**Calculated surface energy and minimum direct gap for films with (110) faces**

What follows is a table of 18 films with (110) faces with their surface energy and minimum direct gap. None of the values is measured. All were calculated at the r2SCAN level using the unnamed plane-wave code.

\begin{tabular}{lrrrr}
\hline
crystal & crystal structure & film & surface energy (J/m²) & minimum direct gap (eV) \\
\hline
Si2N2O(110) & Cmc2\_1 & 4.7 Å & 1.989 & 4.1 \\
ScN(110) & zinc blende & 6.8 Å & 1.721 & 2.1 \\
Sr2SnO4(110) & Cmce & 10.4 Å & 1.345 & 2.8 \\
ScAlN2(110) & P4/mmm & 4.3 Å & 1.198 & 1.5 \\
YSc2N3(110) & I4/mmm & 9.3 Å & 1.103 & 0.4 \\
In2Ge2O7(110) & C2/m & 15.7 Å & 1.001 & 2.6 \\
Ba2Sn3O8(110) & C2/m & 11.4 Å & 0.859 & 2.6 \\
GaAlP2(110) & Pmc2\_1 & 10.0 Å & 0.853 & 1.9 \\
BaSe(110) & rock salt & 9.3 Å & 0.655 & 2.5 \\
ZnCdO2(110) & P4/mmm & 6.8 Å & 0.610 & 1.9 \\
WSiO4(110) & I4\_1md & 8.7 Å & 0.588 & 0.7 \\
SrGeF6(110) & Fm-3m & 14.9 Å & 0.583 & 5.7 \\
AlAgSe2(110) & I-42d & 6.4 Å & 0.428 & 2.0 \\
HC2N3(110) & Cmc2\_1 & 3.9 Å & 0.313 & 3.0 \\
CdSe(110) & zinc blende & 4.4 Å & 0.311 & 2.3 \\
HgZnTe2(110) & I-42d & 6.7 Å & 0.246 & 1.5 \\
KNaSe(110) & half-Heusler & 10.3 Å & 0.230 & 2.4 \\
Cs2PtH3F3(110) & Fmm2 & 12.4 Å & 0.174 & 3.0 \\
\hline
\end{tabular}

Between the surface energy and the minimum direct gap there is no clear relation in this table.